VASP calculations with G0W0@PBE gave the band gaps of the 9 crystals that contain magnesium tabulated below. All calculations use structures relaxed earlier with PBEsol. The mean atomic mass is not calculated but follows from the formula.

```
crystal     structure  mean atomic mass (u)  band gap (eV)
Mg2Hg3Se5        Imm2                104.52            0.9
MgZnO2           P4mm                 30.42            3.6
CaMgC2O6          R-3                 18.44            8.3
MgSiN2            R3m                 20.10            3.1
RbLiMgF4       P4/mmm                 27.53            9.4
Mg4ZrN4         P-43m                 27.16            3.5
MgZnCdS3         P3m1                 49.71            2.8
MgZnTe2O8          P2                 39.41            3.1
BaMgHfTiO6      F-43m                 48.40            2.3
```

RbLiMgF4 has the largest band gap in the table (9.4 eV), Mg2Hg3Se5 the smallest band gap (0.9 eV). Crystals with a larger band gap mostly have a lower mean atomic mass. The tendency fails for MgZnO2 compared with MgSiN2: band gap 3.6 eV against 3.1 eV, yet mean atomic mass 30.42 u against 20.10 u, so its mean atomic mass is higher despite its larger band gap. Calculations of this kind do not show whether all of these crystals can be made. Some exist only on paper.